Single layers: band gap, maximum atomic spin moment and ionisation energy

Below are 8 single layers. For each one the table gives the band gap, maximum atomic spin moment and ionisation energy, as calculated with r2SCAN in VASP. The geometries come from an earlier relaxation with PBEsol.

```
crystal     band gap (eV)  max. spin moment of an atom (μB)  ionisation energy (eV)
Na2ReIBr5           1.819                             2.518                     6.7
Na2ReI4Br2          1.642                             2.518                     6.5
CuF2                1.583                             0.752                     8.1
CoNiBr4             1.268                             2.558                     6.4
CrSBr               1.091                             3.000                     6.4
NiSnBr4             0.946                             1.522                     5.9
CrGeTe3             0.520                             3.244                     5.1
MnFeP2Te6           0.214                             4.191                     4.7
```

Crystals with a higher ionisation energy tend to have a larger band gap as well, though there are exceptions. Counterexample: CuF2, ionisation energy 8.1 eV, band gap 1.583 eV, against Na2ReIBr5, ionisation energy 6.7 eV, band gap 1.819 eV. The ionisation energy is higher for CuF2, the band gap smaller. At the top end of the ionisation energy range sits CuF2 with 8.1 eV, and at the bottom end sits MnFeP2Te6 with 4.7 eV.